Calculated volume per atom, band gap and density of crystals that contain zinc

For 7 crystals that contain zinc, we calculated the volume per atom, band gap and density with r2SCAN+SOC, using the unnamed code, and collect the results in the following table.

| crystal | structure | volume per atom (Å³) | band gap (eV) | density (g/cm³) |
|---|---|---|---|---|
| ZnSiP2 | I-42d | 18.91 | 1.6 | 3.41 |
| ZnO | wurtzite | 11.81 | 1.2 | 5.72 |
| Zn2CdO3 | Cmc2_1 | 13.10 | 0.7 | 6.15 |
| ZnCdO2 | Cm | 13.83 | 0.5 | 6.30 |
| ZnCd5O6 | P31m | 15.42 | 0.2 | 6.49 |
| Ti4ZnPbN2 | P-6m2 | 14.01 | 0.0 | 7.29 |
| ZnAu | P4/nmm | 16.06 | 0.0 | 13.56 |

In most cases, a higher density goes together with a smaller band gap. Of all entries, ZnAu shows the highest density, at 13.56 g/cm³, while ZnSiP2 shows the lowest density, at 3.41 g/cm³.